**Computed values of volume per atom, formation energy and effective hole mass for crystals of space group C2/m**

Listed here are the volume per atom, formation energy and effective hole mass of 15 crystals of space group C2/m, each value calculated with PBE in VASP.

| crystal | volume per atom (Å³) | formation energy (eV/atom) | hole mass (mₑ) |
|---|---|---|---|
| Si2Ge | 21.4 | 0.0309 | 0.188 |
| Si4Ge | 21.0 | 0.0112 | 0.194 |
| RbAu3S2 | 29.8 | -0.3371 | 1.488 |
| Ag2CO3 | 14.0 | -0.6768 | 1.383 |
| CsLiAu2S2 | 32.6 | -0.7766 | 1.050 |
| HfZnTl2S4 | 23.7 | -0.8614 | 0.601 |
| Bi4PBrO4 | 19.9 | -0.8925 | 0.560 |
| Y9ScIn2N12 | 14.2 | -1.3927 | 0.579 |
| Ba2LaNbSe6 | 31.3 | -1.5030 | 1.219 |
| MoPb2O5 | 18.6 | -1.7072 | 2.425 |
| V2Cu2O7 | 15.6 | -1.7141 | 3.500 |
| HfSn3O8 | 12.7 | -2.1045 | 1.622 |
| Mg5ZnO6 | 9.7 | -2.4931 | 1.711 |
| Sc2Si2O7 | 11.8 | -3.1740 | 3.247 |
| Y6TaNbO14 | 13.4 | -3.4078 | 1.759 |

Of the crystals listed, V2Cu2O7 has the largest effective hole mass (3.500 mₑ) and Si2Ge the smallest effective hole mass (0.188 mₑ). The effective hole mass and the formation energy tend to move in opposite directions, with some exceptions. I note RbAu3S2 and Y9ScIn2N12 as one departure from the rule. The effective hole mass of RbAu3S2 (1.488 mₑ) is larger than that of Y9ScIn2N12 (0.579 mₑ), and still its formation energy, -0.3371 eV/atom, is higher than -1.3927 eV/atom. Averaged over the 8 crystals that contain oxygen, the effective hole mass is 2.026 mₑ. For the rest it is 0.760 mₑ.